I ran rev-vdW-DF2 calculations in VASP for 13 crystals of space group R3m that contain bromine, and the table gives the resulting lattice parameter a and density. I took the mean atomic mass directly from the formula, as it did not come out of the calculations.

| crystal | a (Å) | density (g/cm³) | mean atomic mass (u) |
|---|---|---|---|
| NiBrF | 3.41 | 5.15 | 52.5 |
| ZnNiPBr | 3.47 | 5.74 | 58.7 |
| NiBrCl | 3.55 | 4.51 | 58.0 |
| PdBrCl | 3.72 | 5.54 | 73.9 |
| FeIBr | 3.83 | 5.35 | 87.5 |
| MnZnPBr | 3.83 | 4.69 | 57.8 |
| Ga2PBr | 3.90 | 3.91 | 62.6 |
| PdIBr | 3.92 | 6.62 | 104.4 |
| Ga2AsBr | 4.04 | 4.32 | 73.6 |
| GeSnI2Br2 | 4.25 | 4.82 | 100.8 |
| SnPbI2Br2 | 4.45 | 5.38 | 123.3 |
| Ga2BiBr | 4.47 | 5.32 | 107.1 |
| SrSnI2Br2 | 4.54 | 4.39 | 103.3 |

- In terms of lattice parameter a, SrSnI2Br2 was at the top with 4.54 Å and NiBrF at the bottom with 3.41 Å.
- Crystals with a larger lattice parameter a mostly had a higher mean atomic mass as well.
- This did not hold for MnZnPBr compared with ZnNiPBr. With a larger lattice parameter a of 3.83 Å against 3.47 Å, MnZnPBr still had a lower mean atomic mass, 57.8 u against 58.7 u.
- Averaged over the 3 crystals that contain nickel, the lattice parameter a was 3.48 Å. For the others the mean was 4.09 Å.
- A close pair in lattice parameter a was Ga2PBr and PdIBr, at 3.90 Å and 3.92 Å. Their mean atomic mass was not close at all: 62.6 u and 104.4 u.